Crystals of space group P6_3/mmc: volume per atom and formation energy from calculation

This table reports the volume per atom and formation energy of 6 crystals of space group P6_3/mmc, calculated with SevenNet-0 using SevenNet 0.13.0. No calculation is involved in the mean atomic mass, which follows from the composition given by the formula.

```
crystal,mean atomic mass (u),volume per atom (Å³),formation energy (eV/atom)
TaW3C2,126,12.84,0.007
Ni3Sn,74,12.91,-0.203
V2AsC,47,11.97,-0.580
CrSi,40,17.59,0.394
MoB2,39,9.25,-0.517
CrN,33,8.13,-0.558
```

With 17.59 Å³, CrSi shows the largest volume per atom in the table, while the smallest volume per atom, 8.13 Å³, belongs to CrN. Moving to entries with a higher formation energy, one usually finds that the volume per atom is larger as well. An exception is TaW3C2: its formation energy (0.007 eV/atom) is higher than that of Ni3Sn (-0.203 eV/atom), yet its volume per atom, 12.84 Å³, is smaller than that of Ni3Sn (12.91 Å³).